Sulfur interstitials: maximum shift of a host atom and gap between filled and empty levels

With PBE+D3(BJ) in GPAW, the maximum shift of a host atom and gap between filled and empty levels were calculated for 18 sulfur interstitials. The table collects the results.

| crystal | crystal structure | defect | max. shift of a host atom (Å) | gap between filled and empty levels (eV) |
|---|---|---|---|---|
| GaS | R-3m | S interstitial, cell of 29 atoms | 1.2 | 1.540 |
| Ga2SeS | R3m | S interstitial, cell of 53 atoms | 1.0 | 1.030 |
| CuBiSCl2 | Cmcm | S interstitial, cell of 31 atoms | 1.1 | 0.857 |
| GaInS2 | P-6m2 | S interstitial, cell of 33 atoms | 0.8 | 0.839 |
| W2Se3S | Pmn2_1 | S interstitial, cell of 25 atoms | 1.6 | 0.686 |
| Ga8Te2Se5S | Pm | S interstitial, cell of 33 atoms | 1.2 | 0.684 |
| HfSeS | P3m1 | S interstitial, cell of 28 atoms | 1.1 | 0.624 |
| HfS2 | P6_3mc | S interstitial, cell of 25 atoms | 1.1 | 0.568 |
| ZrTiS4 | P-3m1 | S interstitial, +1% biaxial strain in the (0001) plane, cell of 25 atoms | 1.0 | 0.521 |
| ZrHfSeS3 | P3m1 | S interstitial, cell of 25 atoms | 1.0 | 0.477 |
| Ga4TeSe2S | P3m1 | S interstitial, cell of 33 atoms | 1.4 | 0.412 |
| ZrHfS4 | P-3m1 | S interstitial, cell of 37 atoms | 1.0 | 0.351 |
| W2SeS3 | P3m1 | S interstitial, cell of 25 atoms | 1.0 | 0.287 |
| MoSeS | P6_3mc | S interstitial, cell of 25 atoms | 1.0 | 0.266 |
| PtSnS4 | P2/m | S interstitial, cell of 25 atoms | 1.4 | 0.203 |
| Hf2Se3S | P3m1 | S interstitial, −2% biaxial strain in the (0001) plane, cell of 25 atoms | 1.0 | 0.137 |
| Sn2SeS3 | P3m1 | S interstitial, +1% biaxial strain in the (0001) plane, cell of 25 atoms | 1.2 | 0.135 |
| Mo2Se3S | P-3m1 | S interstitial, cell of 37 atoms | 1.5 | 0.044 |

In this table, gap between filled and empty levels and maximum shift of a host atom show no clear relation. A mean gap between filled and empty levels of 0.901 eV is found for the 5 crystals that contain gallium, and one of 0.397 eV for all others.